We consider 11 crystals of two elements. Their mean nearest-neighbour distance, minimum direct gap and density were computed in the unnamed code at the r2SCAN+D4 level and are listed below.

<table>
<tr><th>crystal</th><th>structure</th><th>mean nearest-neighbour distance (Å)</th><th>minimum direct gap (eV)</th><th>density (g/cm³)</th></tr>
<tr><td>SiC</td><td>R3m</td><td>1.881</td><td>3.52</td><td>3.2</td></tr>
<tr><td>AlN</td><td>P6_3/mmc</td><td>1.897</td><td>4.10</td><td>3.5</td></tr>
<tr><td>GaN</td><td>P6_3/mmc</td><td>1.902</td><td>1.97</td><td>6.3</td></tr>
<tr><td>MgF2</td><td>rutile</td><td>1.975</td><td>8.12</td><td>3.2</td></tr>
<tr><td>Li3N</td><td>P6/mmm</td><td>2.001</td><td>1.72</td><td>1.3</td></tr>
<tr><td>ZnS</td><td>wurtzite</td><td>2.325</td><td>2.83</td><td>4.2</td></tr>
<tr><td>GaSe</td><td>R3m</td><td>2.444</td><td>1.48</td><td>5.0</td></tr>
<tr><td>InS</td><td>R3m</td><td>2.523</td><td>1.25</td><td>4.6</td></tr>
<tr><td>InP</td><td>wurtzite</td><td>2.547</td><td>1.16</td><td>4.7</td></tr>
<tr><td>InSe</td><td>Pnnm</td><td>2.644</td><td>1.64</td><td>6.0</td></tr>
<tr><td>CdTe</td><td>R3m</td><td>2.827</td><td>1.24</td><td>5.7</td></tr>
</table>

On the whole, the mean nearest-neighbour distance is smaller where the minimum direct gap is larger. This is a tendency, not a law. MgF2 is an exception. Its minimum direct gap is larger than that of SiC (8.12 eV against 3.52 eV). Yet its mean nearest-neighbour distance, 1.975 Å, is larger than that of SiC, 1.881 Å. InSe is a further exception. Its minimum direct gap is larger than that of InS, 1.64 eV against 1.25 eV. Yet its mean nearest-neighbour distance is larger, 2.644 Å against 2.523 Å. The mean nearest-neighbour distance spans a range from 1.881 Å for SiC to 2.827 Å for CdTe.